For 13 crystals that contain germanium, the minimum direct gaps given below were calculated with PBE using ABINIT 10.8.3. All structures had been relaxed with PBEsol prior to the calculations reported here. The column for mean atomic mass reflects only the formula of each crystal, not any calculated property.

| crystal | mean atomic mass (u) | minimum direct gap (eV) |
|---|---|---|
| Cs2GeSnI6 (P4/m) | 122 | 0.21 |
| SrGaGeH (P3m1) | 58 | 0.53 |
| SiGe (Imm2) | 50 | 0.44 |
| HfGe5N8 (R-3m) | 47 | 0.94 |
| GeSn3O8 (C2/m) | 46 | 0.96 |
| ZnGeO2 (Pmc2_1) | 43 | 2.25 |
| Ge5SnN8 (R-3m) | 42 | 1.32 |
| Ge3N4 (I-43d) | 39 | 1.96 |
| GeO2 (P4_12_12) | 35 | 3.45 |
| GeO2 (P3_121) | 35 | 3.50 |
| GeO2 (rutile) | 35 | 1.60 |
| Si9Ge (I-4m2) | 33 | 0.52 |
| SiGeO4 (C2/c) | 27 | 4.18 |

Crystals with a higher mean atomic mass generally have a smaller minimum direct gap. Take ZnGeO2 and Si9Ge. The mean atomic mass of ZnGeO2 is higher, 43 u against 33 u, but its minimum direct gap, 2.25 eV, is larger than that of Si9Ge, 0.52 eV. SiGeO4 shows the largest minimum direct gap in the table (4.18 eV), while Cs2GeSnI6 shows the smallest minimum direct gap (0.21 eV).